# Calculated volume per atom, elastic constant C11, elastic constant C33 and Debye temperature for crystals of three elements

The table below lists the volume per atom, elastic constant C11, elastic constant C33 and Debye temperature of 8 crystals of three elements, all calculated with SevenNet-0 in SevenNet 0.13.0.

\begin{tabular}{lrrrr}
\hline
crystal & volume per atom (Å³) & C11 (GPa) & C33 (GPa) & elastic Debye temperature (K) \\
\hline
Cu5Au3Sb8 (P-3m1) & 21.27 & 101 & 101 & 139 \\
AgPt2Ru (P3m1) & 15.73 & 306 & 264 & 205 \\
MgSiAs2 (I-42d) & 24.13 & 81 & 74 & 276 \\
AlCuIr (P3m1) & 13.47 & 284 & 314 & 286 \\
NbNi6Mo (P-6m2) & 12.09 & 297 & 306 & 361 \\
NbFe6Si6 (P6/mmm) & 11.83 & 288 & 366 & 434 \\
NbCrC2 (R-3m) & 10.03 & 379 & 316 & 557 \\
TiNbC2 (P4/mmm) & 10.88 & 455 & 567 & 693 \\
\hline
\end{tabular}

The volume per atom is largest for MgSiAs2, at 24.13 Å³, and smallest for NbCrC2, at 10.03 Å³. In most cases, the crystal with the higher elastic constant C33 has the smaller volume per atom. Compare AlCuIr with NbNi6Mo. Although AlCuIr has the higher elastic constant C33 of the two (314 GPa against 306 GPa), its volume per atom of 13.47 Å³ is larger than the 12.09 Å³ of NbNi6Mo. Averaged over the 4 crystals that contain niobium, the volume per atom is 11.21 Å³. For the remaining crystals the average is 18.65 Å³.